**Films with (11-20) faces, calculated band gap, ionisation energy and electron affinity**

The following values of band gap, ionisation energy and electron affinity were calculated for 11 films with (11-20) faces with PBE+D3(BJ), using VASP. Structural relaxation preceded these calculations and was carried out with LDA.

\begin{tabular}{lrrrrr}
\hline
crystal & crystal structure & film & band gap (eV) & ionisation energy (eV) & electron affinity (eV) \\
\hline
MgSiO3(11-20) & R-3 & 9.4 Å & 3.81 & 6.7 & 2.864 \\
SiGeSn2(11-20) & R3m & 8.4 Å, H-capped & 0.80 & 4.5 & 3.677 \\
TlBiTeSe(11-20) & R3m & 8.7 Å & 0.80 & 4.5 & 3.690 \\
Al4C3(11-20) & R-3m & 8.3 Å & 0.96 & 4.7 & 3.764 \\
GaAlP2(11-20) & P3m1 & 3.8 Å & 2.07 & 5.9 & 3.793 \\
Mg2ZnCdO4(11-20) & P3m1 & 8.2 Å & 1.68 & 5.5 & 3.839 \\
In2SbAs(11-20) & R3m & 8.8 Å & 0.82 & 4.7 & 3.862 \\
GaBSbAs(11-20) & R3m & 3.8 Å & 1.08 & 5.1 & 4.029 \\
SiGe2C(11-20) & R3m & 3.5 Å & 0.71 & 4.8 & 4.131 \\
GaAuTe2(11-20) & P3m1 & 8.8 Å & 0.83 & 5.0 & 4.172 \\
InBP2(11-20) & R3m & 7.2 Å & 0.57 & 5.0 & 4.408 \\
\hline
\end{tabular}

MgSiO3(11-20) shows the largest band gap, 3.81 eV, while InBP2(11-20) shows the smallest band gap, 0.57 eV. The band gap is mostly larger where the ionisation energy is higher, though not in every case. The tendency does not hold for InBP2(11-20) and Al4C3(11-20). The ionisation energy of InBP2(11-20) is higher, 5.0 eV against 4.7 eV, but its band gap, 0.57 eV, is smaller than that of Al4C3(11-20), 0.96 eV.